Below are the density, formation energy, mean nearest-neighbour distance and band gap of 11 crystals that contain strontium, all calculated in SIESTA 5.4.2 at the LDA level.

```
crystal             structure  density (g/cm³)  formation energy (eV/atom)  mean nearest-neighbour distance (Å)  band gap (eV)
SrHfBi6                P4/mmm            10.93                      -0.209                                 3.31          0.000
SrHfBi4Sb2              P-4m2            10.00                      -0.233                                 3.24          0.000
SrFe2As2               I4/mmm             6.84                      -0.622                                 2.47          0.000
BaSr3BiSb                Imm2             5.57                      -0.928                                 3.34          0.000
SrGeS3       cubic perovskite             3.96                      -1.019                                 2.57          0.000
SrCaSbI                  Pmmm             4.71                      -1.495                                 3.13          0.000
SrRu2PbO6                Amm2             8.34                      -1.821                                 2.08          0.000
BaSr3Br2N2                 Pm             5.06                      -1.827                                 2.74          1.579
Sr3Ru2Br2O5            I4/mmm             6.08                      -2.199                                 2.31          0.000
Sr3SeS2                 P-3m1             4.17                      -2.399                                 2.99          2.108
Sr2ZrSnO6                I4/m             6.06                      -3.311                                 2.16          4.012
```

SrHfBi6 has the highest formation energy in the table, -0.209 eV/atom, and Sr2ZrSnO6 the lowest, -3.311 eV/atom. Crystals with a larger band gap mostly have a lower formation energy. Compare BaSr3Br2N2 and Sr3Ru2Br2O5: the band gap is 1.579 eV against 0.000 eV, so larger for BaSr3Br2N2, but the formation energy of BaSr3Br2N2, -1.827 eV/atom, is higher than the -2.199 eV/atom of Sr3Ru2Br2O5. The 3 crystals that contain bismuth average -0.457 eV/atom in formation energy, the others -1.837 eV/atom.